## Point defects in crystals that contain cobalt: calculated outward shift of the neighbours, maximum atomic spin moment, defect formation energy and maximum shift of a host atom

Calculated values of outward shift of the neighbours, maximum atomic spin moment, defect formation energy and maximum shift of a host atom are given below for 18 point defects in crystals that contain cobalt. All were obtained with PBEsol in VASP.

| crystal | crystal structure | defect | mean outward shift of neighbours (Å) | max. spin moment of an atom (μB) | defect formation energy (eV) | max. shift of a host atom (Å) |
|---|---|---|---|---|---|---|
| AlFeCo2 | Heusler | Co-on-Al antisite, cell of 32 atoms | -0.02 | 2.67 | 1.80 | 0.0 |
| VCoNiSi3 | R3m | Co-on-Si antisite (next to 3 Co and 1 Ni), cell of 24 atoms | 0.04 | 0.91 | 2.11 | 0.2 |
| Al4CoNiRu2 | R-3m | Ni-on-Al antisite (14-fold site), cell of 32 atoms | -0.02 | 0.52 | 2.07 | 0.0 |
| LiCoAs | P4/nmm | As-on-Li antisite, cell of 24 atoms | 0.04 | 0.09 | 1.72 | 0.1 |
| VCoSb | half-Heusler | V vacancy, cell of 23 atoms | 0.13 | 0.61 | -0.56 | 0.1 |
| AlCoNi | P3m1 | Ni-on-Co antisite, cell of 27 atoms | 0.01 | 1.04 | -0.25 | 0.0 |
| Co3O4 | Fd-3m | Co vacancy (4-fold site), cell of 27 atoms | 0.08 | 2.41 | -1.26 | 0.1 |
| TaCo6W | P4/mmm | Co vacancy (next to 8 Co and 4 Ta), −3.6% biaxial strain in the (001) plane, cell of 31 atoms | -0.02 | 0.23 | 1.59 | 0.1 |
| Al7Co | P-6m2 | Co-on-Al antisite (site 4 of 4), cell of 32 atoms | -0.08 | 0.37 | -0.03 | 0.2 |
| Cr2CoO4 | spinel | Cr vacancy, cell of 27 atoms | 0.20 | 2.80 | 2.61 | 0.2 |
| Al5Co2 | P6_3/mmc | Co-on-Al antisite (next to 8 Al and 4 Co), cell of 28 atoms | -0.06 | 0.97 | 0.27 | 0.2 |
| CoNi3Si8 | I4/mmm | Co-on-Si antisite, cell of 24 atoms | 0.10 | 0.99 | 0.84 | 0.1 |
| CoSi2 | R-3m | Co-on-Si antisite, −2.25% biaxial strain in the (111) plane, cell of 24 atoms | -0.01 | 0.05 | 2.81 | 0.0 |
| TiCo2Sn | Heusler | Sn-on-Ti antisite, cell of 32 atoms | 0.02 | 0.99 | 2.25 | 0.1 |
| Co | fcc | Co vacancy, cell of 26 atoms | -0.01 | 1.69 | 2.01 | 0.0 |
| FeCo2Si | Heusler | Si vacancy, cell of 31 atoms | -0.01 | 2.75 | 2.60 | 0.0 |
| Al2CoAg | P4/mmm | Ag vacancy, cell of 31 atoms | -0.04 | 0.52 | 0.60 | 0.1 |
| CoO | R-3m | O vacancy, cell of 27 atoms | -0.15 | 2.30 | 2.56 | 0.2 |

Of the crystals listed, the Cr vacancy in Cr2CoO4 has the largest maximum atomic spin moment, at 2.80 μB, and the Co-on-Si antisite in CoSi2 the smallest, at 0.05 μB. No consistent tendency linking the maximum atomic spin moment to the outward shift of the neighbours is observed in the table.

A similar maximum atomic spin moment does not imply a similar outward shift of the neighbours: the Cr vacancy in Cr2CoO4 and the Si vacancy in FeCo2Si, with 2.80 μB and 2.75 μB, have an outward shift of the neighbours of 0.20 Å and -0.01 Å, respectively. If the table is divided, the 3 crystals that contain oxygen give a mean maximum atomic spin moment of 2.50 μB, and the others give 0.96 μB.